Crystals that contain tantalum, maximum zone-centre phonon frequency without LO shift and Debye temperature

This page lists the maximum zone-centre phonon frequency without LO shift and Debye temperature of 9 crystals that contain tantalum. I calculated all values with GFN1-xTB in tblite.

| crystal | structure | max. phonon at Γ, no LO shift (cm⁻¹) | elastic Debye temperature (K) |
|---|---|---|---|
| TaW6 | C2/m | 238.3 | 377 |
| TaW7 | Cmmm | 258.0 | 360 |
| TaW7 | P2/m | 258.2 | 377 |
| TaSi5Ge6 | C2 | 330.4 | 267 |
| TaSi3Ge4 | P-43m | 332.4 | 229 |
| TaSi3Ge4 | Amm2 | 340.9 | 228 |
| TaSi5C6 | P31m | 742.5 | 614 |
| TaSi3Ge3C | P3m1 | 765.0 | 322 |
| TaSi4C5 | Cm | 791.1 | 605 |

Maximum zone-centre phonon frequency without LO shift ranges from 238.3 cm⁻¹ for TaW6 up to 791.1 cm⁻¹ for TaSi4C5. I looked for a link between Debye temperature and maximum zone-centre phonon frequency without LO shift here and did not find a clear one. For the crystals that contain carbon, 3 in all, the maximum zone-centre phonon frequency without LO shift averages 766.2 cm⁻¹. For the remaining ones it averages 293.0 cm⁻¹.